## Table of defect formation energy, density of states near the Fermi level and maximum shift of a host atom for niobium vacancies

For 17 niobium vacancies, the table reports the defect formation energy, density of states near the Fermi level and maximum shift of a host atom as calculated with PBEsol in the unnamed code.

```
crystal     crystal structure                                       defect  defect formation energy (eV)  DOS within 0.4 eV of the Fermi level (states/eV per atom)  max. shift of a host atom (Å)
Ta6Nb                     R-3                 Nb vacancy, cell of 34 atoms                           3.2                                                      1.291                            0.1
TiNbCo4                 F-43m                 Nb vacancy, cell of 23 atoms                           2.8                                                      1.442                            0.3
TiNbGe4                  F222                 Nb vacancy, cell of 35 atoms                           2.7                                                      0.382                            0.2
TaNb3N4                  Imm2   Nb vacancy (site 1 of 2), cell of 31 atoms                           2.4                                                      0.278                            0.1
Nb3Ag                    P2/m   Nb vacancy (site 1 of 2), cell of 31 atoms                           2.3                                                      0.858                            0.1
NbTe2                    C2/m   Nb vacancy (site 1 of 2), cell of 26 atoms                           3.1                                                      0.518                            0.1
NbAlCo2               Heusler                 Nb vacancy, cell of 31 atoms                           2.8                                                      0.611                            0.1
Nb5Ge3B              P6_3/mcm  Nb vacancy (17-fold site), cell of 35 atoms                           2.9                                                      0.463                            0.3
NbSi2                  P6_422                 Nb vacancy, cell of 26 atoms                           2.1                                                      0.325                            0.2
TiNb2MoSi8               C222                 Nb vacancy, cell of 23 atoms                           3.2                                                      0.345                            0.2
TiNbC                    P3m1                 Nb vacancy, cell of 26 atoms                           4.8                                                      0.827                            0.1
TiNbB2                   Amm2                 Nb vacancy, cell of 27 atoms                           5.3                                                      0.473                            0.1
ScNbC2                   R-3m                 Nb vacancy, cell of 27 atoms                           9.5                                                      0.349                            0.1
Ti2NbSi2               P4/mbm                 Nb vacancy, cell of 29 atoms                           3.7                                                      0.603                            0.1
Nb3CrS6                P6_322   Nb vacancy (site 1 of 2), cell of 39 atoms                           4.4                                                      0.274                            0.1
Nb7Ru                  I4/mmm   Nb vacancy (site 3 of 3), cell of 31 atoms                           3.5                                                      0.943                            0.2
NbWTe4                      –          Nb vacancy, sheet, cell of 35 atoms                           2.8                                                      0.540                            0.4
```

Of all entries, the Nb vacancy in TiNbCo4 has the highest density of states near the Fermi level (1.442 states/eV per atom) and the Nb vacancy in Nb3CrS6 the lowest density of states near the Fermi level (0.274 states/eV per atom). The density of states near the Fermi level and the maximum shift of a host atom show no clear relation in this table.